### Calculated minimum direct gap, volume per atom and density of crystals of space group I-4m2

Calculations with PBE in GPAW 26.7.0 were carried out for 9 crystals of space group I-4m2, and the resulting minimum direct gap, volume per atom and density are tabulated below.

| crystal | minimum direct gap (eV) | volume per atom (Å³) | density (g/cm³) |
|---|---|---|---|
| HfGeO4 | 2.964 | 12.74 | 6.9 |
| ScTaO4 | 2.987 | 13.45 | 6.0 |
| GeSnO4 | 1.617 | 12.49 | 5.7 |
| Sc2GeTe2Se2 | 0.516 | 26.34 | 5.2 |
| Al2InSb3 | 0.609 | 31.99 | 4.6 |
| Ga3AsP2 | 0.974 | 22.16 | 4.3 |
| Si2GeC3 | 2.123 | 11.13 | 4.1 |
| ScGeSbS4 | 0.372 | 22.19 | 3.9 |
| Si5Sn | 0.327 | 22.73 | 3.2 |

Crystals with a larger minimum direct gap are generally found to have a smaller volume per atom, although the trend is not followed in every case. If ScTaO4 is compared with GeSnO4, the tendency is seen to be reversed. The minimum direct gap of ScTaO4 (2.987 eV) is larger than that of GeSnO4 (1.617 eV), whereas its volume per atom (13.45 Å³) is larger than that of GeSnO4 (12.49 Å³). At one end of the range lies Al2InSb3, whose volume per atom of 31.99 Å³ is the largest in the table. At the other end lies Si2GeC3, with 11.13 Å³.

It is known that PBE tends to give slightly larger volumes than measured. The densities are correspondingly slightly too low.